Minimum optical phonon frequency and mean nearest-neighbour distance across a set of crystals that contain oxygen

The table below gives the minimum optical phonon frequency and mean nearest-neighbour distance of 7 crystals that contain oxygen, calculated with MACE-MPA-0 in MACE 0.3.16. Do not confuse the mean atomic mass with the calculated values. It is taken from the formula.

```
crystal	structure	mean atomic mass (u)	min. optical phonon at Γ (cm⁻¹)	mean nearest-neighbour distance (Å)
Sc2SnPbO6	P4/mmm	51	-286.00	2.159
BaSrPb2O6	P4mm	74	-74.09	2.289
HfNbSnO6	Imm2	54	-127.01	2.187
CaZr2PbO6	R3m	53	-159.07	2.121
Sc2PbB2O7	R32	36	41.44	1.614
Mg2ScTaO6	Pmm2	37	-169.75	1.929
In4PIO4	C2/m	68	-97.66	2.287
```

The minimum optical phonon frequency runs from −286.00 cm⁻¹ for Sc2SnPbO6 up to 41.44 cm⁻¹ for Sc2PbB2O7. If you look for a link between mean atomic mass and minimum optical phonon frequency in these data, you will not find a clear one. The frequencies in the phonon table are real except for the negative ones, which mark imaginary frequencies. A single imaginary frequency is enough to show that the structure is not stable in this form. Not every crystal in this list is necessarily one that can be made. Calculations like these do not decide that, and some of the crystals exist only on paper.